## Computed gap between filled and empty levels and defect formation energy across point defects in crystals that contain carbon

Calculations with PBE in GPAW provided the gap between filled and empty levels and defect formation energy of 10 point defects in crystals that contain carbon, which are summarized in the table below.

| crystal | crystal structure | defect | gap between filled and empty levels (eV) | defect formation energy (eV) |
|---|---|---|---|---|
| VSbC2 | R3m | V-on-Sb antisite, cell of 28 atoms | 0.000 | -0.73 |
| SiC7 | P-42m | Si vacancy, −1% biaxial strain in the (001) plane, cell of 31 atoms | 0.000 | 7.34 |
| Cs2CdFeC6N6 | Fm-3m | C-on-N antisite, cell of 32 atoms | 0.000 | 3.77 |
| Si4SnC5 | I-4m2 | C vacancy (site 1 of 3), cell of 49 atoms | 0.000 | 4.46 |
| Al6C3N2 | R-3m | N vacancy, cell of 32 atoms | 0.000 | 4.09 |
| HfC | P6_3mc | H interstitial, cell of 33 atoms | 0.000 | 0.29 |
| SiSnC2 | P3m1 | C interstitial, cell of 37 atoms | 0.240 | 3.72 |
| Si5Ge3C2 | C2 | Ge-on-Si antisite (site 2 of 3), cell of 30 atoms | 0.586 | 0.05 |
| TiSiC2 | R3m | C-on-Si antisite, cell of 28 atoms | 1.111 | 4.27 |
| Si5GeC6 | P3m1 | C-on-Ge antisite, cell of 48 atoms | 1.708 | 1.95 |

The highest defect formation energy in the table belongs to the Si vacancy in SiC7, at 7.34 eV, and the lowest to the V-on-Sb antisite in VSbC2, at -0.73 eV. No clear connection between the gap between filled and empty levels and the defect formation energy can be seen in these data.

Each defect is taken as neutral, and its energy is computed for atoms exchanged with the pure elements.